**Crystals that contain silicon and their calculated effective hole masses**

Calculations with TPSS in VASP give the effective hole masses listed below for 8 crystals that contain silicon. Before these calculations, the structures were relaxed with r2SCAN. Unlike the other columns, the mean atomic mass is not calculated but taken from the formula.

| crystal | mean atomic mass (u) | hole mass (mₑ) |
|---|---|---|
| Si4GeC (C222_1) | 32.8 | 0.4 |
| Si7PbC8 (Pm) | 31.2 | 0.6 |
| Si7SnC8 (Pm) | 25.7 | 0.6 |
| Si7GeC8 (Pm) | 22.8 | 0.7 |
| Si7GeC8 (Cm) | 22.8 | 0.7 |
| SiGeO4 (I4_1md) | 27.5 | 1.2 |
| HfSi7C8 (Pm) | 29.4 | 1.3 |
| SnSiO4 (I4_1md) | 35.1 | 1.4 |

The effective hole mass ranges from 0.4 mₑ for Si4GeC to 1.4 mₑ for SnSiO4. Knowing the effective hole mass of a crystal in this table gives no clear indication of its mean atomic mass.